Below are elastic constant C13, elastic constant C33, formation energy and elastic constant C12 of 12 crystals that contain carbon. All values were calculated with PET-OMat-S in UPET.

\begin{tabular}{lrrrrr}
\hline
crystal & structure & C13 (GPa) & C33 (GPa) & formation energy (eV/atom) & C12 (GPa) \\
\hline
FeCoC4 & R-3m & 164.7 & 426.54 & 1.5586 & 6165.29 \\
Ta2W3CN4 & P-6m2 & 222.2 & 596.00 & -0.4682 & 188.11 \\
Hf2MoC3 & P6\_3mc & 137.7 & 169.35 & -0.1395 & 175.47 \\
VMoC & I-4m2 & 131.2 & 252.23 & -0.2447 & 154.35 \\
Hf2W2CN3 & P-6m2 & 228.1 & 569.14 & -0.7242 & 138.81 \\
Zr5CN4 & R-3m & 153.9 & 381.66 & -1.6568 & 135.38 \\
TiNbCN & I4\_1md & 133.8 & 479.65 & -1.0696 & 133.65 \\
HfTa3Al2C2 & P3m1 & 113.5 & 298.72 & -0.6040 & 94.87 \\
Lu2MgC2 & P-3m1 & 74.4 & 170.57 & -0.0674 & 87.21 \\
Mg3ZnC4N8 & R-3m & 59.5 & 353.18 & -0.5535 & 38.40 \\
Si4SnC5 & I-4m2 & 112.7 & 331.17 & 0.0109 & 21.89 \\
Cs4CuRhC4 & P-3m1 & 6.0 & 198.57 & 0.1548 & 20.30 \\
\hline
\end{tabular}

A higher elastic constant C12 generally goes with a higher elastic constant C13 here, though not in every case. FeCoC4 and Hf2W2CN3 go against this: FeCoC4 has the higher elastic constant C12 (6165.29 GPa against 138.81 GPa) but the lower elastic constant C13 (164.7 GPa against 228.1 GPa). VMoC is another exception: its elastic constant C12 is higher than that of Zr5CN4 (154.35 GPa against 135.38 GPa), yet its elastic constant C13 is lower (131.2 GPa against 153.9 GPa). FeCoC4 has the highest elastic constant C12 at 6165.29 GPa. Cs4CuRhC4 has the lowest elastic constant C12 at 20.30 GPa.